Calculations with MACE-MPA-0 in MACE 0.3.16 gave the formation energy, mean nearest-neighbour distance and density of 7 crystals of space group P6/mmm that contain platinum. The table shows the results. The mean atomic mass comes from the chemical formula, not from the calculations.

| crystal | formation energy (eV/atom) | mean nearest-neighbour distance (Å) | mean atomic mass (u) | density (g/cm³) |
|---|---|---|---|---|
| ZrPt6Si6 | -0.4280 | 2.5164 | 110 | 11.7 |
| ScPt5 | -0.5004 | 2.7199 | 170 | 15.8 |
| BaSrPt10 | -0.5131 | 2.7883 | 181 | 15.4 |
| CaPt5 | -0.5320 | 2.7706 | 169 | 15.1 |
| SrPt5 | -0.5454 | 2.7841 | 177 | 15.3 |
| YPt5 | -0.6817 | 2.7567 | 177 | 16.0 |
| LaPt5 | -0.7688 | 2.7905 | 186 | 16.2 |

The mean nearest-neighbour distance ranges from 2.5164 Å for ZrPt6Si6 to 2.7905 Å for LaPt5. In most cases, a higher mean atomic mass comes with a larger mean nearest-neighbour distance. ScPt5 and CaPt5 go against this trend. ScPt5 has the higher mean atomic mass of the two, 170 u against 169 u. Yet its mean nearest-neighbour distance is smaller: 2.7199 Å against 2.7706 Å. In the series ScPt5 2.7199 Å, YPt5 2.7567 Å, LaPt5 2.7905 Å, one element moves down its group. The mean nearest-neighbour distance increases with each step.